### Table of volume per atom and band gap for crystals that contain iodine

This table holds calculated volume per atom and band gap for 11 crystals that contain iodine. The method is PBE, and the program is GPAW. The mean atomic mass is not a calculated result. It follows from the formula. The band gaps here are from PBE, which usually underestimates them compared with measurement.

```
crystal,structure,mean atomic mass (u),volume per atom (Å³),band gap (eV)
Cs5ICl4,P4/mmm,93.3,46.0,4.059
CsRbLi4I6,C2/m,84.0,37.4,3.626
Li2ICl,R-3m,44.1,22.2,3.388
Cs2InTlI4,P2/m,136.6,52.0,2.480
ScSnSe2I,I-4m2,89.7,34.1,0.689
RbSnI3,cubic perovskite,117.0,49.0,0.404
NaAgHI,P4mm,64.7,24.2,0.152
InTlAsI,Fmmm,130.3,33.4,0.000
Na4AsI,I4/mmm,49.0,32.2,0.000
NiHI,P6_3/mmc,62.2,18.2,0.000
K2INO8,I-4m2,28.9,18.3,0.000
```

The volume per atom ranges from 18.2 Å³ for NiHI up to 52.0 Å³ for Cs2InTlI4. Crystals with a larger volume per atom mostly have a higher mean atomic mass too.

InTlAsI and Cs5ICl4 are one counterexample. The volume per atom of Cs5ICl4 (46.0 Å³) is larger than that of InTlAsI (33.4 Å³), but the mean atomic mass of Cs5ICl4 (93.3 u) is lower than that of InTlAsI (130.3 u). Averaged over the 3 crystals that contain caesium, the volume per atom is 45.1 Å³. Over the remaining ones it is 28.9 Å³.